## Crystals with the fcc structure: density and volume per atom

Here we have 11 crystals with the fcc structure. For each one, the density and volume per atom were calculated with r2SCAN in the unnamed code.

```
crystal,density (g/cm³),volume per atom (Å³)
H,0.57,2.9
Ru,12.39,13.6
V,6.16,13.7
Re,20.96,14.8
Cl,2.85,20.7
Cd,8.58,21.8
Zr,6.50,23.3
Te,7.48,28.3
Tl,11.38,29.8
Y,4.45,33.2
La,6.21,37.2
```

Put the volume per atom next to the density. No clear pattern shows up in this set. Density is just mean atomic mass divided by volume per atom. The units are u and Å³. Multiplying by 1.6605 turns this into g/cm³. In the table, La has the largest volume per atom. That value is 37.2 Å³. At the other end sits H, with 2.9 Å³.